## Crystals that contain indium and their effective electron mass and band gap

We used SIESTA with PW91 to calculate the effective electron mass and band gap of 14 crystals that contain indium. The table shows the values. The crystal structures had been relaxed beforehand with PBEsol. The mean atomic mass needs no calculation. It follows from the formula.

```
crystal         structure  electron mass (mₑ)  mean atomic mass (u)  band gap (eV)
YSc2InN4             Cmme                0.26                 43.71           0.70
YSc2InN4             Cccm                0.28                 43.71           0.75
Cs4Li2GaInCl12     I4/mmm                0.63                 57.77           0.81
InB2PN2                Cm                0.90                 32.57           0.81
Sc4AlInN6            C2/m                0.40                 33.81           0.94
Y3Al3In2N8             Cm                0.48                 43.09           1.22
AlInP2                R3m                0.32                 50.94           1.38
AlGaInP3             C222                0.20                 50.74           1.52
Al2GaInS6              R3                0.17                 43.09           1.69
ScInN2               R-3m                0.69                 46.95           1.89
ScZnInO4              R3m                0.27                 41.31           2.00
Sc2GaInO6           P-3m1                0.30                 37.04           2.21
Cs2LiInCl4           P4mm                0.57                 66.17           3.04
Al2GaInO6              R3                0.31                 33.45           3.11
```

The effective electron mass ranges from 0.17 mₑ for Al2GaInS6 to 0.90 mₑ for InB2PN2. Across the table, the effective electron mass does not predict the band gap in any clear way. Measured band gaps are usually larger than those calculated with PW91.